Below are the transverse speed of sound and density of 9 crystals that contain nickel. All values were calculated with PBEsol using VASP.

```
crystal                transverse speed of sound (km/s)  density (g/cm³)
FeNiPt (P3m1)                                       2.7           13.600
HfNi2Sn (Heusler)                                   2.2           11.593
NiPd3 (Cu3Au type)                                  2.4           11.521
NiTc3 (Cu3Au type)                                  3.6           11.226
ZrNiGe (half-Heusler)                               3.4            7.495
Al3Ni2Rh (P-3m1)                                    2.9            6.774
Ni2Si (I4/mmm)                                      2.7            6.660
Ti4Ni4SiGe3 (P-43m)                                 3.8            6.451
TiNiSi (Pnma)                                       4.4            5.822
```

As a rough rule here, the higher the density, the lower the transverse speed of sound. Compare NiTc3 with Ni2Si. The density is higher for NiTc3 (11.226 g/cm³ against 6.660 g/cm³), but the transverse speed of sound of NiTc3 is higher (3.6 km/s against 2.7 km/s). The mean transverse speed of sound is 3.6 km/s among the 3 crystals that contain silicon and 2.9 km/s among those that don't.